## Electron affinity and band gap across sheets that contain iodine

The table below lists 7 sheets that contain iodine with their electron affinity and band gap, all calculated with vdW-DF-cx in SIESTA.

```
crystal          form  electron affinity (eV)  band gap (eV)
SnI2     single layer                    3.46           2.24
CaI2     single layer                    2.63           3.84
PbIF         2 layers                    4.58           1.91
PbI2     single layer                    3.44           2.71
CdI2     single layer                    3.60           2.49
LaIO     single layer                    3.19           3.43
LaI3         2 layers                    3.81           2.89
```

The electron affinity ranges from 2.63 eV for CaI2 up to 4.58 eV for PbIF. There is a general tendency for the band gap to be smaller in crystals whose electron affinity is larger. Compare LaI3 with SnI2. Although the electron affinity of LaI3 (3.81 eV) is larger than that of SnI2 (3.46 eV), the band gap of LaI3 (2.89 eV) is larger than that of SnI2 (2.24 eV).